# Calculated minimum direct gaps of crystals of two elements

Calculations with revTPSS in VASP 6.6.1 were carried out for 9 crystals of two elements. The table gives the resulting minimum direct gaps. Prior to these calculations, all structures had been relaxed using PBEsol. Unlike the other columns, the mean atomic mass is not obtained from the calculations but from the composition.

```
crystal,structure,mean atomic mass (u),minimum direct gap (eV)
LiCl,rock salt,21.20,6.8
SiO2,P3_221,20.03,6.3
Ta2O5,Pmm2,63.13,2.7
In2S3,Cc,65.16,1.8
GeO2,P4_2/mnm,34.88,1.8
SnS2,Fd-3m,60.94,1.4
CdS,wurtzite,72.23,1.4
OsSe2,Pnnm,116.06,0.7
RuSi,P2_13,64.58,0.4
```

The mean atomic mass and the minimum direct gap tend to move in opposite directions: where the mean atomic mass is higher, the minimum direct gap is mostly smaller. Comparing In2S3 with SnS2 gives a counterexample. The mean atomic mass is higher for In2S3 (65.16 u against 60.94 u), while the minimum direct gap is larger (1.8 eV against 1.4 eV). The minimum direct gap ranges from 0.4 eV for RuSi to 6.8 eV for LiCl.